Calculations with PET-OMAD-S in UPET provided the linear thermal expansion coefficient at 300 K, transverse speed of sound and bulk modulus of 16 crystals that contain tantalum, which are listed in the table below.

```json
[
  {"crystal": "HfTaB4 (Pmmm)", "linear thermal expansion at 300 K (×10⁻⁶/K)": 7.02, "transverse speed of sound (km/s)": 4.120, "bulk modulus (GPa)": 249},
  {"crystal": "TiTaMo2 (Heusler)", "linear thermal expansion at 300 K (×10⁻⁶/K)": 7.53, "transverse speed of sound (km/s)": 1.766, "bulk modulus (GPa)": 186},
  {"crystal": "TaWN (P4/nmm)", "linear thermal expansion at 300 K (×10⁻⁶/K)": 4.56, "transverse speed of sound (km/s)": 3.084, "bulk modulus (GPa)": 321},
  {"crystal": "Ta6SnSb (Pm-3)", "linear thermal expansion at 300 K (×10⁻⁶/K)": 8.09, "transverse speed of sound (km/s)": 2.259, "bulk modulus (GPa)": 184},
  {"crystal": "HfTaC2 (R-3m)", "linear thermal expansion at 300 K (×10⁻⁶/K)": 5.52, "transverse speed of sound (km/s)": 3.511, "bulk modulus (GPa)": 268},
  {"crystal": "TaMo2 (I4/mmm)", "linear thermal expansion at 300 K (×10⁻⁶/K)": 5.28, "transverse speed of sound (km/s)": 2.548, "bulk modulus (GPa)": 235},
  {"crystal": "TaV2N3 (R32)", "linear thermal expansion at 300 K (×10⁻⁶/K)": 5.40, "transverse speed of sound (km/s)": 4.777, "bulk modulus (GPa)": 311},
  {"crystal": "TaNb2N3 (R32)", "linear thermal expansion at 300 K (×10⁻⁶/K)": 5.41, "transverse speed of sound (km/s)": 4.263, "bulk modulus (GPa)": 302},
  {"crystal": "TaPdSi (Pnma)", "linear thermal expansion at 300 K (×10⁻⁶/K)": 10.26, "transverse speed of sound (km/s)": 2.547, "bulk modulus (GPa)": 203},
  {"crystal": "Ta2AlB6 (R-3m)", "linear thermal expansion at 300 K (×10⁻⁶/K)": 7.47, "transverse speed of sound (km/s)": 4.150, "bulk modulus (GPa)": 239},
  {"crystal": "Ta3B2 (P4/mbm)", "linear thermal expansion at 300 K (×10⁻⁶/K)": 5.83, "transverse speed of sound (km/s)": 3.296, "bulk modulus (GPa)": 247},
  {"crystal": "BaTaO3 (cubic perovskite)", "linear thermal expansion at 300 K (×10⁻⁶/K)": 5.58, "transverse speed of sound (km/s)": 3.251, "bulk modulus (GPa)": 192},
  {"crystal": "Hf2TaC2N (P-3m1)", "linear thermal expansion at 300 K (×10⁻⁶/K)": 5.55, "transverse speed of sound (km/s)": 3.521, "bulk modulus (GPa)": 263},
  {"crystal": "Ta3Nb (Fm-3m)", "linear thermal expansion at 300 K (×10⁻⁶/K)": 8.05, "transverse speed of sound (km/s)": 1.239, "bulk modulus (GPa)": 169},
  {"crystal": "TaCo2Rh (P4/mmm)", "linear thermal expansion at 300 K (×10⁻⁶/K)": 5.50, "transverse speed of sound (km/s)": 3.253, "bulk modulus (GPa)": 244},
  {"crystal": "TaNbAl6 (Cmmm)", "linear thermal expansion at 300 K (×10⁻⁶/K)": 13.23, "transverse speed of sound (km/s)": 3.859, "bulk modulus (GPa)": 121}
]
```

The largest linear thermal expansion coefficient at 300 K in the table belongs to TaNbAl6 (13.23 ×10⁻⁶/K), the smallest to TaWN (4.56 ×10⁻⁶/K). For most pairs of crystals, the one with the higher bulk modulus has the smaller linear thermal expansion coefficient at 300 K. Hf2TaC2N and TaMo2 run against this tendency. Hf2TaC2N has the higher bulk modulus of the two (263 GPa and 235 GPa), while its linear thermal expansion coefficient at 300 K is larger (5.55 ×10⁻⁶/K and 5.28 ×10⁻⁶/K). Of the crystals in the table, 3 contain niobium. Their mean linear thermal expansion coefficient at 300 K is 8.90 ×10⁻⁶/K, against 6.43 ×10⁻⁶/K for the others.